**The density, density of states near the Fermi level and mean nearest-neighbour distance of crystals of space group R-3m, as calculated**

For 10 crystals of space group R-3m, the density, density of states near the Fermi level and mean nearest-neighbour distance were calculated with PBE, using CP2K, and are collected in the following table.

| crystal | density (g/cm³) | DOS within 0.2 eV of the Fermi level (states/eV per atom) | mean nearest-neighbour distance (Å) |
|---|---|---|---|
| LaCo2Si | 6.7 | 0.94 | 2.4926 |
| TiRuSi4 | 4.6 | 0.39 | 2.4833 |
| LiMoO2 | 6.1 | 0.26 | 2.0957 |
| ZrAl | 4.8 | 0.86 | 3.0338 |
| LaCu2Si | 6.4 | 0.56 | 2.6048 |
| CuRu3 | 11.1 | 0.94 | 2.6675 |
| Ni4CuAgSn2 | 9.3 | 0.58 | 2.5857 |
| Al4Ni2PtRu | 8.2 | 0.59 | 2.5401 |
| ReW4 | 19.4 | 0.66 | 2.7298 |
| AlHgO2 | 8.9 | 0.43 | 2.1753 |

The mean nearest-neighbour distance ranges from 2.0957 Å for LiMoO2 to 3.0338 Å for ZrAl. The mean nearest-neighbour distance and the density of states near the Fermi level broadly rise together: the crystals with a larger mean nearest-neighbour distance mostly have a higher density of states near the Fermi level. This does not hold for LaCu2Si and LaCo2Si. The mean nearest-neighbour distance of LaCu2Si is larger (2.6048 Å against 2.4926 Å), but its density of states near the Fermi level is lower, at 0.56 states/eV per atom against 0.94 states/eV per atom.